Calculated band gap and density for crystals that contain aluminium

For 17 crystals that contain aluminium, band gap and density were calculated with rSCAN using GPAW 26.7.0. The results are tabulated below.

| crystal | band gap (eV) | density (g/cm³) |
|---|---|---|
| LuAl3 (Cu3Au type) | 0.00 | 5.88 |
| TaAl (P4/mmm) | 0.00 | 10.41 |
| Li2AlRh (F-43m) | 0.00 | 4.48 |
| AlRh (CsCl type) | 0.00 | 8.10 |
| AlCuPt (half-Heusler) | 0.00 | 10.15 |
| ZnAlPd (half-Heusler) | 0.00 | 6.48 |
| AlN (WC type) | 0.68 | 3.87 |
| Al4Sb2AsP (P3m1) | 0.76 | 3.74 |
| AlGaTe5 (I-4) | 1.50 | 5.30 |
| Al3AsP2 (P3m1) | 1.69 | 2.84 |
| AlGa2N3 (I-4m2) | 2.92 | 5.12 |
| GaAlN2 (R3m) | 3.23 | 4.68 |
| AlBN2 (R3m) | 3.79 | 3.34 |
| LuAl2GaO6 (Cm) | 3.98 | 5.86 |
| LiAlS2 (I-42d) | 4.00 | 2.06 |
| AlN (P6_3/mmc) | 4.06 | 3.50 |
| ScAl2GaO6 (Cm) | 4.47 | 4.13 |

In most cases, the band gap decreases as the density increases. One exception is LuAl2GaO6 compared with AlN (WC type): its density is higher (5.86 g/cm³ against 3.87 g/cm³), but its band gap is larger (3.98 eV against 0.68 eV). Calculations of this kind do not show whether all of these crystals can be made, and some exist only on paper.